I calculated the densities of states near the Fermi level for 17 crystals that contain antimony with revPBE, using GPAW, and list the results below. All structures used here had first been relaxed with PBE. I did not calculate the mean atomic mass. It follows from the chemical formula.

```
crystal            DOS within 0.2 eV of the Fermi level (states/eV per atom)  mean atomic mass (u)
InAu2Sb (P-6m2)                                                         0.36                   158
InAuSb2 (P-4m2)                                                         0.54                   139
Zr3Ta3Sb2 (Pmm2)                                                        1.18                   133
WMoSb2 (P-6m2)                                                          0.52                   131
Zn3Pt3SnSb (Pmm2)                                                       0.29                   128
YSb (rock salt)                                                         0.14                   105
FeRh2Sb (I4/mmm)                                                        0.67                    96
Ga3InSb3As (P3m1)                                                       0.06                    96
GaInSbAs (R3m)                                                          0.10                    95
InBSb2 (R3m)                                                            0.20                    92
InNi2Sb (P-6m2)                                                         0.57                    88
AuB3Sb3 (Pm)                                                            0.37                    85
ZnSiSb2 (R3m)                                                           0.22                    84
MgSiSb2 (R-3m)                                                          0.55                    74
Cu2GeSbP (P4mm)                                                         0.33                    70
AlGaSbN (Pmm2)                                                          0.31                    58
Al2GaSbN4 (P3m1)                                                        0.44                    38
```

Zr3Ta3Sb2 has the highest density of states near the Fermi level in the table, at 1.18 states/eV per atom, and Ga3InSb3As the lowest, at 0.06 states/eV per atom. There is no evident tendency linking mean atomic mass and density of states near the Fermi level among these entries. Although the mean atomic mass of FeRh2Sb (96 u) is close to that of GaInSbAs (95 u), their values of density of states near the Fermi level, 0.67 states/eV per atom and 0.10 states/eV per atom, are well separated.